For 12 crystals that contain sulfur, the mean nearest-neighbour distance, density and band gap were calculated with PBE in GPAW. The results are listed in the table below.

| crystal | structure | mean nearest-neighbour distance (Å) | density (g/cm³) | band gap (eV) |
|---|---|---|---|---|
| Li2VCuS4 | P-42m | 2.275 | 2.19 | 1.22 |
| Al2S3 | C2/m | 2.295 | 2.59 | 1.69 |
| Be2Cd2TeS3 | P3m1 | 2.299 | 4.41 | 0.00 |
| GaCuTeS | Pm | 2.400 | 4.50 | 0.00 |
| TiMo2SnS8 | C2/m | 2.439 | 4.09 | 0.00 |
| ScAgS2 | R3m | 2.518 | 4.27 | 1.24 |
| Y2MgGeS6 | P-6m2 | 2.527 | 3.27 | 0.00 |
| CdSbS2Br | C2/m | 2.611 | 4.87 | 1.52 |
| GaAuSeS | R3m | 2.642 | 8.10 | 0.00 |
| HfTeS | F-43m | 2.676 | 6.61 | 0.00 |
| ZnHg8Te6S3 | P31m | 2.681 | 7.19 | 0.00 |
| ZnCdHg4Te4S2 | P3m1 | 2.705 | 6.72 | 0.00 |

Crystals with a larger mean nearest-neighbour distance tend to have a higher density. Y2MgGeS6 and Be2Cd2TeS3 run against this tendency. Although the mean nearest-neighbour distance of Y2MgGeS6 is larger, 2.527 Å as against 2.299 Å, its density (3.27 g/cm³) is lower than that of Be2Cd2TeS3 (4.41 g/cm³).

With PBE, calculated band gaps usually come out smaller than measured values. With PBE, volumes tend to come out slightly too large, which makes the densities slightly too low. A calculated result does not establish that a crystal can be made, and some of the crystals considered here exist only on paper.